This table gathers calculated band gaps for 7 crystals of space group R-3m that contain nitrogen. The calculations were done in GPAW with GLLB-SC. The calculations start from structures that had already been relaxed with PBE. The mean atomic mass simply follows from each formula and does not come from the calculations.

```
crystal  band gap (eV)  mean atomic mass (u)
ScAlN2            2.36                    25
MgGeN2            4.06                    31
Ti5SnN8           1.99                    34
Ge5SnN8           1.98                    42
ScInN2            3.23                    47
Zr5SnN8           2.89                    49
Hf5SnN8           3.08                    80
```

The band gap spans from 1.98 eV for Ge5SnN8 to 4.06 eV for MgGeN2. Sorting by band gap leaves the mean atomic mass without a clear pattern. Among the crystals that contain tin, 4 in all, the mean band gap is 2.48 eV, while the remaining crystals average 3.22 eV. The series Ti5SnN8 1.99 eV, Zr5SnN8 2.89 eV, Hf5SnN8 3.08 eV swaps one element for the next one down its group, and each step raises the band gap.